## Computed surface energy and minimum direct gap for films with (010) faces

The table below gives calculated values of the surface energy and minimum direct gap for 6 films with (010) faces. All calculations used vdW-DF-cx as implemented in SIESTA.

```
crystal      crystal structure    film  surface energy (J/m²)  minimum direct gap (eV)
CdSb(010)                 Pbca  12.2 Å                  0.491                    0.677
TiSiO4(010)               Cmmm  15.7 Å                  1.495                    0.865
SiGeO4(010)               Cmmm   9.3 Å                  1.537                    1.582
ZrO2(010)               P2_1/c  10.5 Å                  2.727                    2.257
ZnWO4(010)                P2/c  17.5 Å                  0.656                    2.925
CaZnF4(010)               Cmmm  14.1 Å                  0.649                    4.674
```

In the present data, minimum direct gap and surface energy vary largely independently of each other.